Films with (10-10) faces: mean nearest-neighbour distance and surface energy

Each row of the table is one of 14 films with (10-10) faces, and the columns give the mean nearest-neighbour distance and surface energy. These numbers were not measured but calculated, with PBE in SIESTA.

| crystal | crystal structure | film | mean nearest-neighbour distance (Å) | surface energy (J/m²) |
|---|---|---|---|---|
| ZnO(10-10) | wurtzite | 5.7 Å | 1.907 | 1.015 |
| GaN(10-10) | wurtzite | 11.0 Å | 1.920 | 1.614 |
| WN(10-10) | wurtzite | 10.0 Å | 2.001 | 1.153 |
| YF3(10-10) | P-3m1 | 13.6 Å | 2.225 | 0.352 |
| ZrN(10-10) | NiAs type | 8.2 Å | 2.247 | 2.192 |
| AlP(10-10) | wurtzite | 6.7 Å | 2.331 | 0.819 |
| CdS(10-10) | wurtzite | 10.7 Å | 2.516 | 0.372 |
| InP(10-10) | wurtzite | 10.9 Å | 2.556 | 0.544 |
| ZnAu(10-10) | NiAs type | 10.5 Å | 2.620 | 0.773 |
| Zn(10-10) | hcp | 6.9 Å | 2.639 | 0.989 |
| PtRh(10-10) | R-3m | 3.9 Å | 2.660 | 2.184 |
| MgTe(10-10) | wurtzite | 11.9 Å | 2.786 | 0.314 |
| LiAuSn(10-10) | P6_3/mmc | 4.1 Å | 2.830 | 0.970 |
| ZrHf(10-10) | R-3m | 3.6 Å | 2.939 | 1.732 |

Sorting the crystals by mean nearest-neighbour distance does not bring any order into the surface energy. In this table, the two properties are not clearly related. For Zn(10-10) the mean nearest-neighbour distance is 2.639 Å, and for PtRh(10-10) it is 2.660 Å, which is very close. The surface energy of the two is not close at all: 0.989 J/m² compared with 2.184 J/m².